# Crystals with the Heusler structure: calculated density, formation energy and volume per atom

For 11 crystals with the Heusler structure, the density, formation energy and volume per atom were determined by calculation. The method was MACE-MPA-0 and the code was MACE 0.3.16. The mean atomic mass listed in the table is obtained from the composition alone and not from the calculations.

| crystal | density (g/cm³) | formation energy (eV/atom) | volume per atom (Å³) | mean atomic mass (u) |
|---|---|---|---|---|
| LaTiPt2 | 11.8 | -0.6750 | 20.36 | 144 |
| VMn2Si | 6.8 | -0.5537 | 11.48 | 47 |
| TiAl2Co | 4.9 | -0.3097 | 13.73 | 40 |
| AlFe2Mo | 7.7 | -0.1977 | 12.58 | 59 |
| HfVMn2 | 10.3 | -0.1949 | 13.69 | 85 |
| NiCu2Sn | 9.1 | 0.0359 | 13.92 | 76 |
| TiTaCu2 | 10.1 | 0.0814 | 14.60 | 89 |
| CoRu2Sn | 10.8 | 0.1176 | 14.61 | 95 |
| VCd2Rh | 9.0 | 0.1230 | 17.51 | 95 |
| FePd2Rh | 10.3 | 0.1233 | 14.92 | 93 |
| NiAg2Sn | 9.5 | 0.1587 | 17.23 | 98 |

On the whole, the data show a positive tendency, with a higher mean atomic mass mostly found alongside a larger volume per atom. Comparing TiAl2Co with AlFe2Mo illustrates a departure from the trend. With a volume per atom of 13.73 Å³ against 12.58 Å³, TiAl2Co might be expected to follow the pattern, yet its mean atomic mass of 40 u is lower than the 59 u found for AlFe2Mo.